This page gives calculated density, effective electron mass and minimum direct gap for 10 crystals that contain selenium. The calculations were done in SIESTA at the WC level. Keep in mind that the mean atomic mass is worked out from the formula alone.

<table>
<tr><th>crystal</th><th>structure</th><th>density (g/cm³)</th><th>electron mass (mₑ)</th><th>minimum direct gap (eV)</th><th>mean atomic mass (u)</th></tr>
<tr><td>Be3HgSeS3</td><td>P3m1</td><td>4.84</td><td>0.29</td><td>1.196</td><td>50.35</td></tr>
<tr><td>AlCuSe2</td><td>I-42d</td><td>4.69</td><td>0.12</td><td>1.019</td><td>62.12</td></tr>
<tr><td>Zn5Se4S</td><td>R3m</td><td>5.16</td><td>0.11</td><td>1.428</td><td>67.48</td></tr>
<tr><td>ZnBeTeSe</td><td>P3m1</td><td>5.14</td><td>0.19</td><td>1.392</td><td>70.24</td></tr>
<tr><td>ZnSe</td><td>zinc blende</td><td>5.23</td><td>0.09</td><td>1.330</td><td>72.18</td></tr>
<tr><td>MgZnCdSe3</td><td>P3m1</td><td>4.68</td><td>0.11</td><td>1.140</td><td>73.17</td></tr>
<tr><td>Zn3HgSe2S2</td><td>Amm2</td><td>5.61</td><td>0.08</td><td>0.822</td><td>77.35</td></tr>
<tr><td>BaMoSe4</td><td>I4_1/a</td><td>4.98</td><td>1.05</td><td>0.489</td><td>91.53</td></tr>
<tr><td>ZnPbSeS</td><td>P3m1</td><td>5.66</td><td>0.72</td><td>0.943</td><td>95.90</td></tr>
<tr><td>Cd4TeSe3</td><td>Cm</td><td>5.61</td><td>0.05</td><td>0.363</td><td>101.77</td></tr>
</table>

On the whole, the mean atomic mass and the minimum direct gap move in opposite directions: a higher mean atomic mass tends to come with a smaller minimum direct gap. ZnSe and AlCuSe2 go the other way. Although the mean atomic mass of ZnSe (72.18 u) is higher than that of AlCuSe2 (62.12 u), the minimum direct gap of ZnSe (1.330 eV) is larger than that of AlCuSe2 (1.019 eV). The same happens with Zn5Se4S and Be3HgSeS3. Of the two, Zn5Se4S has the higher mean atomic mass (67.48 u vs. 50.35 u), while its minimum direct gap (1.428 eV) is larger than that of Be3HgSeS3 (1.196 eV).